For this numerical experiment the minimum direct gap, density and volume per atom of 13 crystals that contain indium were calculated with PBE, using VASP, and the results are collected in the following table. The mean atomic mass in the table is not a result of the calculations but follows directly from the chemical formula.

```json
[
  {"crystal": "Al3InO6", "structure": "R-3", "minimum direct gap (eV)": 3.631, "density (g/cm³)": 4.93, "mean atomic mass (u)": 29, "volume per atom (Å³)": 9.82},
  {"crystal": "ScGaInN3", "structure": "P-3m1", "minimum direct gap (eV)": 1.159, "density (g/cm³)": 6.57, "mean atomic mass (u)": 45, "volume per atom (Å³)": 11.44},
  {"crystal": "Al4GaInN6", "structure": "P3m1", "minimum direct gap (eV)": 1.268, "density (g/cm³)": 4.47, "mean atomic mass (u)": 31, "volume per atom (Å³)": 11.66},
  {"crystal": "MgIn2SiO6", "structure": "P-6m2", "minimum direct gap (eV)": 0.536, "density (g/cm³)": 5.31, "mean atomic mass (u)": 38, "volume per atom (Å³)": 11.81},
  {"crystal": "In4Si3O12", "structure": "I-43d", "minimum direct gap (eV)": 1.149, "density (g/cm³)": 4.98, "mean atomic mass (u)": 39, "volume per atom (Å³)": 12.91},
  {"crystal": "InAlN2", "structure": "P-6m2", "minimum direct gap (eV)": 1.133, "density (g/cm³)": 5.44, "mean atomic mass (u)": 42, "volume per atom (Å³)": 12.95},
  {"crystal": "GaInS3", "structure": "R32", "minimum direct gap (eV)": 0.372, "density (g/cm³)": 4.49, "mean atomic mass (u)": 56, "volume per atom (Å³)": 20.78},
  {"crystal": "Al5In2As6P", "structure": "Cm", "minimum direct gap (eV)": 1.008, "density (g/cm³)": 4.06, "mean atomic mass (u)": 60, "volume per atom (Å³)": 24.67},
  {"crystal": "Na2In2S3", "structure": "C2/m", "minimum direct gap (eV)": 1.367, "density (g/cm³)": 3.46, "mean atomic mass (u)": 53, "volume per atom (Å³)": 25.50},
  {"crystal": "AlIn4AsP4", "structure": "Imm2", "minimum direct gap (eV)": 0.565, "density (g/cm³)": 4.42, "mean atomic mass (u)": 69, "volume per atom (Å³)": 25.76},
  {"crystal": "NaInGeS4", "structure": "P6_3", "minimum direct gap (eV)": 1.234, "density (g/cm³)": 2.63, "mean atomic mass (u)": 48, "volume per atom (Å³)": 30.50},
  {"crystal": "In2Se3", "structure": "Imm2", "minimum direct gap (eV)": 0.287, "density (g/cm³)": 4.96, "mean atomic mass (u)": 93, "volume per atom (Å³)": 31.21},
  {"crystal": "InAsTeS2", "structure": "Imm2", "minimum direct gap (eV)": 0.267, "density (g/cm³)": 4.02, "mean atomic mass (u)": 76, "volume per atom (Å³)": 31.48}
]
```

The mean atomic mass and the minimum direct gap broadly move in opposite directions, so that crystals whose mean atomic mass is higher usually have a smaller minimum direct gap. Not all crystals follow the trend, as Na2In2S3 and MgIn2SiO6 show. The mean atomic mass is higher for Na2In2S3 (53 u versus 38 u), but the minimum direct gap of Na2In2S3, 1.367 eV, is larger than that of MgIn2SiO6, 0.536 eV.

The minimum direct gap of Al3InO6, 3.631 eV, is the largest in the set, whereas that of InAsTeS2, 0.267 eV, is the smallest. Averaged over the 3 crystals that contain oxygen, the minimum direct gap comes to 1.772 eV, compared with 0.866 eV for the others.